**Computed band gap and mean nearest-neighbour distance of selected crystals that contain oxygen**

Using GPAW with PBEsol, the band gap and mean nearest-neighbour distance of 12 crystals that contain oxygen were calculated, and they are listed in the following table. With PBEsol, calculated band gaps usually fall below the measured values.

| crystal | structure | band gap (eV) | mean nearest-neighbour distance (Å) |
|---|---|---|---|
| Ba6GeSnO2 | Fm-3m | 0.00 | 2.91 |
| Ca4Se3O | Pm-3m | 1.89 | 2.84 |
| BaCaHf2O6 | I-42m | 4.07 | 2.19 |
| CaTaO3 | cubic perovskite | 0.00 | 2.16 |
| Mg2ZnO3 | Pmmm | 2.35 | 2.11 |
| Ca2ScReO6 | Fm-3m | 0.00 | 2.10 |
| MgBi2O6 | P-42_1m | 0.00 | 2.06 |
| NiAgO4 | Amm2 | 0.00 | 1.94 |
| GeSnO4 | P321 | 2.27 | 1.83 |
| Fe2SiO4 | spinel | 0.00 | 1.79 |
| ScTaSiGeO8 | I-4m2 | 3.78 | 1.76 |
| VFeO4 | Cmcm | 0.00 | 1.75 |

No clear connection between the band gap and the mean nearest-neighbour distance can be seen in this table. The largest mean nearest-neighbour distance belongs to Ba6GeSnO2, at 2.91 Å, while VFeO4 has the smallest, at 1.75 Å.